Table: maximum shift of a host atom and defect formation energy of fluorine interstitials

Listed below are the maximum shift of a host atom and defect formation energy of 10 fluorine interstitials, as calculated with PBE in the unnamed plane-wave code.

```
crystal       crystal structure                            defect  max. shift of a host atom (Å)  defect formation energy (eV)
C                       diamond  F interstitial, cell of 55 atoms                           0.52                         12.42
LiF                   rock salt  F interstitial, cell of 33 atoms                           0.90                          7.74
SiC                      P6_3mc  F interstitial, cell of 33 atoms                           0.09                          2.20
HfO2                     P2_1/c  F interstitial, cell of 25 atoms                           0.72                          0.36
MgCd4O5                    Immm  F interstitial, cell of 31 atoms                           0.69                          0.23
Ge3N4                    P6_3/m  F interstitial, cell of 29 atoms                           0.35                         -0.54
Ba2TiPbO6                  P4mm  F interstitial, cell of 31 atoms                           1.96                         -0.65
Rb2IrF6                   P-3m1  F interstitial, cell of 28 atoms                           0.82                         -0.65
Cd2Hg3Te3Se2                 Cm  F interstitial, cell of 31 atoms                           0.33                         -1.89
ZrHf2N4                      Pm  F interstitial, cell of 29 atoms                           0.40                         -1.92
```

Of all crystals here, the F interstitial in ZrHf2N4 comes out with the lowest defect formation energy, -1.92 eV. At the other end is the F interstitial in C, with 12.42 eV. The defect formation energy does not follow the maximum shift of a host atom in any clear way in this set. We treat neutral defects only, with energies for atoms exchanged with the pure elements.